The following table reports calculated work function and density of states near the Fermi level for 9 films with (010) faces. The calculations were made with r2SCAN+rVV10, and VASP was used throughout. Before these calculations, the structures were relaxed with a different method, PBEsol.

```
crystal	crystal structure	film	work function (eV)	DOS within 0.2 eV of the Fermi level (states/eV per atom)
Al6Ni5Cu(010)	Cmmm	6.1 Å	4.82	0.45
W6C5(010)	C2/m	9.1 Å	4.77	0.44
TiGe2(010)	Fddd	6.4 Å	4.71	0.45
VW2CN2(010)	Amm2	7.1 Å	4.66	0.50
WMoSi4(010)	Cmmm	15.6 Å	4.65	0.21
AgW3(010)	Cmmm	4.4 Å	4.60	1.00
VW2Si6(010)	Immm	15.6 Å	4.55	0.51
TiNbSi4(010)	P2_1/m	3.6 Å	4.44	0.56
ZrIr2MoSi2(010)	Pmc2_1	14.5 Å	3.95	0.60
```

The work function generally decreases as the density of states near the Fermi level increases. Where the density of states near the Fermi level is higher, the work function is for the most part smaller. Compare Al6Ni5Cu(010) and WMoSi4(010): the density of states near the Fermi level is higher for Al6Ni5Cu(010) (0.45 states/eV per atom against 0.21 states/eV per atom), whereas the work function of Al6Ni5Cu(010) is larger (4.82 eV against 4.65 eV). This does not follow the tendency. A further exception is found in AgW3(010) and TiNbSi4(010): AgW3(010) has the higher density of states near the Fermi level (1.00 states/eV per atom against 0.56 states/eV per atom), yet its work function (4.60 eV) is larger than that of TiNbSi4(010) (4.44 eV).